**Crystals that contain aluminium: formation energy, density and mean nearest-neighbour distance**

Here are formation energy, density and mean nearest-neighbour distance for 10 crystals that contain aluminium. The calculations used PBE and were carried out in CP2K 2026.2. Mean atomic masses were not calculated by the method. They are taken from the formula.

| crystal | formation energy (eV/atom) | density (g/cm³) | mean atomic mass (u) | mean nearest-neighbour distance (Å) |
|---|---|---|---|---|
| MgHf4Al6Au (C2/m) | -0.41 | 8.51 | 91.43 | 2.796 |
| La2AlPtSi2 (Imm2) | -0.88 | 6.71 | 92.68 | 2.714 |
| Al2In2Sb3P (Pmm2) | -0.19 | 4.61 | 84.98 | 2.613 |
| Al3Pt (C2/m) | -0.49 | 7.33 | 69.01 | 2.581 |
| AlSb3P4 (Pmm2) | 0.02 | 4.58 | 64.52 | 2.542 |
| TiAl4Co (R-3m) | -0.02 | 3.46 | 35.79 | 2.516 |
| La2ScAlO6 (R-3) | -3.35 | 5.99 | 44.58 | 2.050 |
| Sc2AlGaO6 (Cm) | -2.85 | 4.11 | 28.26 | 1.913 |
| ZrAlIn2BO6 (R3m) | -2.15 | 4.49 | 41.33 | 1.831 |
| NaAlSi2O6 (C2/c) | -2.71 | 3.21 | 20.21 | 1.731 |

Where the mean atomic mass is higher, the density is usually higher too. Compare La2AlPtSi2 with MgHf4Al6Au. The mean atomic mass of La2AlPtSi2, 92.68 u, is higher than the 91.43 u of MgHf4Al6Au. The density of La2AlPtSi2, 6.71 g/cm³, is lower than the 8.51 g/cm³ of MgHf4Al6Au. This goes against the tendency. Density equals mean atomic mass over volume per atom. The atoms of La2AlPtSi2 are heavier than those of MgHf4Al6Au. They also take up more room, at 22.93 Å³ against 17.85 Å³. The volume wins, so La2AlPtSi2 is the less dense crystal. The density ranges from 3.21 g/cm³ for NaAlSi2O6 to 8.51 g/cm³ for MgHf4Al6Au.